### Calculated volume per atom, net spin moment per atom and degree of spin polarisation near the Fermi level of crystals of space group P4/mmm

We calculated the volume per atom, net spin moment per atom and degree of spin polarisation near the Fermi level of 6 crystals of space group P4/mmm. The method was r2SCAN. The calculations ran in the unnamed plane-wave code.

| crystal | volume per atom (Å³) | net moment per atom (μB) | degree of spin polarisation (%) |
|---|---|---|---|
| Al2CoCu | 12.2 | 0.175 | 11 |
| Fe5Ni4Pt | 11.8 | 1.769 | 55 |
| Gd4BiSbO4 | 20.6 | 2.798 | 3 |
| CoNiGe2 | 12.4 | 0.227 | 5 |
| Mn5Al4Ga | 13.9 | 1.607 | 38 |
| BiVO4 | 10.7 | 0.229 | 53 |

No crystal in the table has a volume per atom above that of Gd4BiSbO4, which is 20.6 Å³. No crystal has one below that of BiVO4, which is 10.7 Å³. The volume per atom and the degree of spin polarisation near the Fermi level tend to move in opposite directions. There may be exceptions. Not every pair follows the trend. For Fe5Ni4Pt, the volume per atom is 11.8 Å³ and the degree of spin polarisation near the Fermi level is 55 %. For BiVO4, they are 10.7 Å³ and 53 %. So Fe5Ni4Pt has the larger volume per atom but the higher degree of spin polarisation near the Fermi level.